**A computational survey of maximum zone-centre phonon frequency without LO shift, elastic constant C44 and Poisson's ratio in crystals with the Heusler structure**

Here I report calculated maximum zone-centre phonon frequency without LO shift, elastic constant C44 and Poisson's ratio for 7 crystals with the Heusler structure. All values come from PBE calculations carried out in GPAW 26.7.0.

```
crystal  max. phonon at Γ, no LO shift (cm⁻¹)  C44 (GPa)  Poisson's ratio
LiCrRu2                                504.97      80.27             0.34
LiGa2Ni                                405.43      78.05             0.28
MgFeCo2                                354.24     103.97             0.29
LiGa2Pd                                340.16      59.18             0.35
Li2AlIn                                337.49      47.74             0.27
LiGa2Pt                                335.10      61.49             0.36
NbWMo2                                 243.02      93.31             0.30
```

In these data, knowing the elastic constant C44 of a crystal says little about its maximum zone-centre phonon frequency without LO shift.